**Band gap, electron affinity and ionisation energy of films with (100) faces**

The table below lists 10 films with (100) faces. For each crystal it gives the band gap, electron affinity and ionisation energy. All values were calculated with HSE06@PBE in GPAW 26.7.0. The structures used here were not relaxed with the same method. They were relaxed beforehand with r2SCAN.

| crystal | crystal structure | film | band gap (eV) | electron affinity (eV) | ionisation energy (eV) |
|---|---|---|---|---|---|
| SiGeO4(100) | Cmmm | 9.1 Å | 4.59 | 4.6 | 9.19 |
| HfO2(100) | I4_1/amd | 4.0 Å | 5.93 | 2.4 | 8.31 |
| RbO(100) | Immm | 12.5 Å | 2.44 | 0.9 | 3.29 |
| BaZrS3(100) | Pnma | 14.2 Å | 2.35 | 4.2 | 6.51 |
| RbAuI3(100) | C2/m | 17.6 Å | 1.14 | 4.4 | 5.56 |
| HfSnO4(100) | P2_1/m | 11.3 Å | 3.72 | 4.4 | 8.15 |
| GeO2(100) | Pbcn | 8.6 Å | 3.59 | 6.2 | 9.75 |
| GaAlAs2(100) | Pmn2_1 | 4.0 Å | 2.47 | 3.4 | 5.88 |
| CaLaAlO4(100) | I4mm | 5.6 Å | 3.41 | 1.6 | 5.04 |
| Si3Sn(100) | P2/m | 22.8 Å, H-capped | 0.87 | 3.7 | 4.58 |

Now compare the band gap with the ionisation energy. Crystals with a larger band gap mostly have a higher ionisation energy as well. This is a tendency, not a strict rule. Here is one exception. The band gap of CaLaAlO4(100) is 3.41 eV, and that of BaZrS3(100) is 2.35 eV. So CaLaAlO4(100) has the larger band gap. But the ionisation energy of CaLaAlO4(100) is lower: 5.04 eV, compared with 6.51 eV for BaZrS3(100). The ionisation energy is highest for GeO2(100). Its value is 9.75 eV. The ionisation energy is lowest for RbO(100). Its value is 3.29 eV. A similar band gap does not mean a similar ionisation energy. RbO(100) has 2.44 eV and GaAlAs2(100) has 2.47 eV. Yet their ionisation energy values are 3.29 eV and 5.88 eV.